Below we give the densities for 7 crystals of three elements, as calculated with PBEsol in SIESTA. We obtain the mean atomic mass from the chemical formula, not from the calculations.

```
crystal      structure  mean atomic mass (u)  density (g/cm³)
Sc7GaN8           Pmm2                 31.03            3.700
AgAu4Pd          P-6m2                167.03           16.339
ZrCoBi    half-Heusler                119.71           10.278
NaNbSe2       P6_3/mmc                 68.46            5.611
CsHg4As3        P4/mmm                145.00            9.300
MgPdO2            R-3m                 40.68            6.455
GeSn2Se3         P-3m1                 91.16            5.925
```

The table spans density values between 3.700 g/cm³, for Sc7GaN8, and 16.339 g/cm³, for AgAu4Pd. A higher mean atomic mass mostly goes with a higher density in this set. The trend does not hold for NaNbSe2 and MgPdO2. Although the mean atomic mass of NaNbSe2 is higher (68.46 u against 40.68 u), its density is lower (5.611 g/cm³ against 6.455 g/cm³). The volume per atom of NaNbSe2 is 20.26 Å³, compared with 10.46 Å³ for MgPdO2. This larger volume outweighs the heavier atoms of NaNbSe2 and makes it less dense than MgPdO2, as density equals mean atomic mass over volume per atom.